# Calculated surface energy and density of states near the Fermi level of films with (110) faces that contain tantalum

The table lists 7 films with (110) faces that contain tantalum with their surface energy and density of states near the Fermi level. We calculate all values with PBE in FLEUR MaX-R8.1.

```
crystal	crystal structure	film	surface energy (J/m²)	DOS within 0.2 eV of the Fermi level (states/eV per atom)
TaReSi4(110)	C2/m	9.0 Å	1.83	0.42
TiTa(110)	CsCl type	9.3 Å	1.91	1.68
TaB(110)	rock salt	11.4 Å	4.10	0.54
ZrTaC2(110)	P4/mmm	9.2 Å	1.40	0.23
TiTaC2(110)	P4/mmm	8.8 Å	1.51	0.23
TaNbRu2(110)	P4/mmm	6.5 Å	2.36	0.91
Ta(110)	bcc	4.7 Å	2.38	1.60
```

- TaB(110) has the highest surface energy in the table, at 4.10 J/m². ZrTaC2(110) has the lowest, at 1.40 J/m².
- The table shows a trend. The density of states near the Fermi level is usually higher in crystals whose surface energy is higher.
- An exception is TaB(110) against TiTa(110). Its surface energy is higher (4.10 J/m² against 1.91 J/m²), yet its density of states near the Fermi level is lower (0.54 states/eV per atom against 1.68 states/eV per atom).
- A similar surface energy does not mean a similar density of states near the Fermi level. TaNbRu2(110) has 2.36 J/m² and Ta(110) has 2.38 J/m², but the density of states near the Fermi level is 0.91 states/eV per atom for TaNbRu2(110) and 1.60 states/eV per atom for Ta(110).